So what's in the table: 9 point defects in crystals that contain gallium, with change in volume per atom, substitution energy and distance to the site's neighbours for each, worked out using PBE+D3(BJ) in CP2K.

| crystal | crystal structure | defect | change in volume (%) | substitution energy (eV) | mean distance to neighbours (Å) |
|---|---|---|---|---|---|
| Ga3In3As4P2 | C222 | N-doped, cell of 24 atoms | -3.77 | 1.1 | 2.174 |
| Al2Ga2PN3 | P3m1 | S-doped, cell of 32 atoms | 0.12 | -0.4 | 2.310 |
| Ga3SbAs2 | I-4m2 | Zn-doped, cell of 30 atoms | -0.88 | 0.5 | 2.470 |
| GaIn2AsP2 | P3m1 | Cd-doped, cell of 24 atoms | 1.48 | 1.2 | 2.599 |
| Al2GaSb3 | P3m1 | Sn-doped, cell of 24 atoms | 0.18 | 0.8 | 2.650 |
| K3GaO3 | C2/m | Sr-doped, cell of 28 atoms | 1.83 | -0.1 | 2.653 |
| GaAlAs2 | P-4m2 | Sn-doped, +2% biaxial strain in the (001) plane, cell of 32 atoms | 1.27 | 1.5 | 2.670 |
| Ga4BiSb3 | P-4m2 | Si-doped, cell of 32 atoms | 0.28 | 0.8 | 2.687 |
| Ga3Sb2As | Imm2 | In-doped, cell of 30 atoms | 1.34 | 0.2 | 2.737 |

In most cases, a crystal with a larger change in volume per atom also has a larger distance to the site's neighbours. One exception is Cd-doped GaIn2AsP2 against Si-doped Ga4BiSb3: Cd-doped GaIn2AsP2 has the larger change in volume per atom (1.48 % versus 0.28 %), but its distance to the site's neighbours is smaller, 2.599 Å versus 2.687 Å. In-doped Ga3Sb2As has the largest distance to the site's neighbours here, 2.737 Å. At the other end is N-doped Ga3In3As4P2, with 2.174 Å. These are neutral defects, and any atom added or removed is exchanged with its pure element.